**Density of states near the Fermi level, mean nearest-neighbour distance and work function of films that contain tungsten**

This table holds the density of states near the Fermi level, mean nearest-neighbour distance and work function of 7 films that contain tungsten. The numbers come from LDA calculations run in GPAW 26.7.0.

| crystal | crystal structure | film | DOS within 0.2 eV of the Fermi level (states/eV per atom) | mean nearest-neighbour distance (Å) | work function (eV) |
|---|---|---|---|---|---|
| Nb2W7(001) | – | 14 Å, Nb at the surface | 0.922 | 2.70 | 4.176 |
| Ti2W7(001) | – | 14 Å, Ti at the surface | 0.818 | 2.69 | 3.715 |
| Nb2NiW3(100) | – | 10 Å, Ni at the surface | 1.049 | 2.60 | 4.165 |
| TaNb2W3(100) | – | 10 Å, Ta at the surface | 1.199 | 2.67 | 4.269 |
| Nb2W3Mo2(100) | C2/m | 14.8 Å | 0.715 | 2.67 | 4.125 |
| WMoSi4(110) | P4/mmm | 9.0 Å | 0.444 | 2.51 | 4.538 |
| TiWC2(10-10) | R-3m | 4.4 Å | 0.470 | 1.97 | 4.757 |

Compare the mean nearest-neighbour distance and work function columns. Mostly, where the mean nearest-neighbour distance is larger, the work function is smaller. The trend is not strict. For Nb2W7(001) the mean nearest-neighbour distance is 2.70 Å, for Nb2W3Mo2(100) it is 2.67 Å. So Nb2W7(001) has the larger mean nearest-neighbour distance. But the work function of Nb2W7(001) (4.176 eV) is larger than that of Nb2W3Mo2(100) (4.125 eV).